For 7 point defects in crystals that contain silicon, the density of states near the Fermi level and defect formation energy were calculated with r2SCAN, using GPAW 26.7.0. The results are given in the table below.

| crystal | crystal structure | defect | DOS within 0.4 eV of the Fermi level (states/eV per atom) | defect formation energy (eV) |
|---|---|---|---|---|
| Cr3Si | Pm-3n | Si vacancy, cell of 31 atoms | 0.64 | 4.1 |
| YRu2Si2 | I4/mmm | Y-on-Ru antisite, cell of 25 atoms | 0.51 | 3.4 |
| TiPt3Si4 | Pm | Pt vacancy (site 1 of 3), cell of 31 atoms | 0.43 | 2.0 |
| ZrSi2 | Cmcm | B interstitial, cell of 31 atoms | 0.35 | 2.6 |
| MgIr2Si | Heusler | Si-on-Ir antisite, cell of 32 atoms | 0.26 | 2.9 |
| Si3C | P3m1 | C-on-Si antisite (site 3 of 9), cell of 36 atoms | 0.17 | -0.6 |
| Si2GeSn | P3m1 | Sn-on-Ge antisite, cell of 36 atoms | 0.05 | 0.1 |

The defect formation energy ranges from -0.6 eV for the C-on-Si antisite in Si3C to 4.1 eV for the Si vacancy in Cr3Si. On the whole, a higher density of states near the Fermi level goes together with a higher defect formation energy in this table. One exception concerns the Pt vacancy in TiPt3Si4 and the Si-on-Ir antisite in MgIr2Si. The density of states near the Fermi level is higher for the Pt vacancy in TiPt3Si4 (0.43 states/eV per atom) than for the Si-on-Ir antisite in MgIr2Si (0.26 states/eV per atom), while the defect formation energy of the Pt vacancy in TiPt3Si4, at 2.0 eV, is lower than that of the Si-on-Ir antisite in MgIr2Si, at 2.9 eV.

The defect energies are for neutral defects, with atoms exchanged with the pure elements.